### Films with (100) faces that contain arsenic: mean nearest-neighbour distance and surface energy

Listed here are 8 films with (100) faces that contain arsenic with their mean nearest-neighbour distance and surface energy, as calculated with PET-MAD-S 1.6 in UPET.

```
crystal            crystal structure    film  mean nearest-neighbour distance (Å)  surface energy (J/m²)
Al2In3Sb3As2(100)               Imm2   6.7 Å                               2.6333                   0.59
Ga5SbAs2P2(100)                 Imm2   8.0 Å                               2.4097                   0.68
In3As2P(100)                    Imm2   4.3 Å                               2.5370                   0.52
Al2AsP(100)                    P-4m2  17.9 Å                               2.3906                   0.91
AlGa2Sb2As(100)                 Imm2   4.3 Å                               2.5206                   0.54
In2BAsP2(100)                  I-4m2   5.7 Å                               2.2918                   0.65
RuAs2(100)                      Pnnm   5.4 Å                               2.3785                   2.08
Ga2InAs3(100)                   Imm2   8.2 Å                               2.4714                   0.61
```

A larger mean nearest-neighbour distance mostly goes with a lower surface energy in this table. Compare Al2AsP(100) and In2BAsP2(100). Although the mean nearest-neighbour distance of Al2AsP(100) (2.3906 Å) is larger than that of In2BAsP2(100) (2.2918 Å), the surface energy of Al2AsP(100) (0.91 J/m²) is higher than that of In2BAsP2(100) (0.65 J/m²). Of the crystals listed, RuAs2(100) has the highest surface energy, 2.08 J/m², and In3As2P(100) the lowest, 0.52 J/m². With mean nearest-neighbour distances of 2.3906 Å and 2.3785 Å, Al2AsP(100) and RuAs2(100) are almost alike in this respect. Their surface energies, 0.91 J/m² and 2.08 J/m², are not.